**Calculated formation energy and density of crystals of space group Fmm2**

Here we collect 16 crystals of space group Fmm2. For each one the table gives the formation energy and density, calculated with PET-OMAD-S using UPET.

| crystal | formation energy (eV/atom) | density (g/cm³) |
|---|---|---|
| Na3As2PCl2 | −0.66 | 2.776 |
| Ca4Li4SbAs2P | −0.89 | 3.169 |
| Al3GaAs2N2 | −0.51 | 4.293 |
| Cs2Cu2Br3Cl3 | −1.14 | 4.441 |
| Mg2Cd2Te3Se | −0.66 | 4.767 |
| Al2GaInSb2As2 | −0.20 | 4.850 |
| K2Zr2Au2PN3 | −0.55 | 5.071 |
| Rb2Ti2Au2PN3 | −0.45 | 5.212 |
| Ga2In2As3P | −0.25 | 5.254 |
| Si2Ge4SnPb | 0.15 | 5.504 |
| Ga2In2TeSe3 | −0.41 | 5.922 |
| Ga2Tl2TeSe2S | −0.48 | 6.903 |
| V3WSi2 | −0.44 | 8.208 |
| Zr3HfGa2 | −0.49 | 8.370 |
| W2MoSi4Ge2 | −0.34 | 9.600 |
| TaW2Mo2 | −0.03 | 15.475 |

The highest density in the table belongs to TaW2Mo2 (15.475 g/cm³). The lowest density belongs to Na3As2PCl2 (2.776 g/cm³). If you compare pairs of crystals, the one with the higher formation energy mostly also has the higher density. Not every pair follows this. For Al2GaInSb2As2 the formation energy is −0.20 eV/atom and the density is 4.850 g/cm³. For Zr3HfGa2 they are −0.49 eV/atom and 8.370 g/cm³. So the higher formation energy here comes with the lower density. Another exception is Si2Ge4SnPb: it has a higher formation energy than W2MoSi4Ge2 (0.15 eV/atom versus −0.34 eV/atom), but its density is lower (5.504 g/cm³ versus 9.600 g/cm³). The 3 crystals that contain tungsten have a mean density of 11.094 g/cm³. For the others the mean is 5.118 g/cm³.